This table holds calculated Young's modulus, longitudinal speed of sound, Poisson's ratio and density for 8 crystals that contain nickel. The calculations used SevenNet-l3i5 and were run in SevenNet.

| crystal | structure | Young's modulus (GPa) | longitudinal speed of sound (km/s) | Poisson's ratio | density (g/cm³) |
|---|---|---|---|---|---|
| Ti7NiSi8 | Pm | 182.21 | 7.5 | 0.3024 | 4.399 |
| AlNi7 | I4/mmm | 195.68 | 5.9 | 0.3322 | 8.273 |
| Ni2SiGe | Pmn2_1 | 125.11 | 5.6 | 0.3680 | 7.038 |
| Fe2Co2Ni | R3m | 210.51 | 5.6 | 0.2712 | 8.546 |
| NiRuSiGe | P2_1 | 145.81 | 5.5 | 0.3606 | 8.259 |
| Al12Ni2Rh6Ir3Ru | Fmm2 | 143.94 | 5.4 | 0.3777 | 8.966 |
| CoNiCuPd | Pmm2 | 161.31 | 5.2 | 0.3513 | 9.755 |
| NiPd3Ir2Si3 | Pm | 125.84 | 4.8 | 0.3974 | 11.277 |

Where the longitudinal speed of sound is higher, the density is mostly lower. An exception to this is AlNi7. Its longitudinal speed of sound (5.9 km/s) is higher than that of Ni2SiGe (5.6 km/s), yet its density (8.273 g/cm³) is higher than the 7.038 g/cm³ of Ni2SiGe. The highest density in the table belongs to NiPd3Ir2Si3 (11.277 g/cm³), the lowest to Ti7NiSi8 (4.399 g/cm³).